# Crystals of space group P4/mmm compared by mean nearest-neighbour distance, density of states near the Fermi level and density

PBE calculations in VASP gave the mean nearest-neighbour distance, density of states near the Fermi level and density listed here for 11 crystals of space group P4/mmm.

```
crystal     mean nearest-neighbour distance (Å)  DOS within 0.2 eV of the Fermi level (states/eV per atom)  density (g/cm³)
AgPtRu4                                   2.557                                                      1.637           10.627
Cr6IrRuN2                                 2.061                                                      1.282            9.518
NiHg                                      2.735                                                      0.655           13.678
TiTaMo6                                   2.749                                                      0.584           10.411
NiCu6Pt                                   2.552                                                      0.509           10.692
AlIn                                      3.121                                                      0.428            5.323
Sc2AlGaAs4                                2.689                                                      0.346            4.950
HfNbC2                                    2.275                                                      0.303           10.349
LaV2AgO6                                  2.065                                                      0.299            6.465
LiAgO                                     2.099                                                      0.108            5.871
Rb2CdSnBr6                                3.030                                                      0.009            3.888
```

The density mostly rises with the density of states near the Fermi level: a higher density of states near the Fermi level tends to come with a higher density. Cr6IrRuN2 goes against this: its density of states near the Fermi level is higher than that of NiCu6Pt (1.282 states/eV per atom against 0.509 states/eV per atom), yet its density is lower (9.518 g/cm³ against 10.692 g/cm³). NiHg has the highest density in the table, 13.678 g/cm³, and Rb2CdSnBr6 the lowest, 3.888 g/cm³. Some of these crystals exist only on paper, and calculations like these do not show which of them can be made.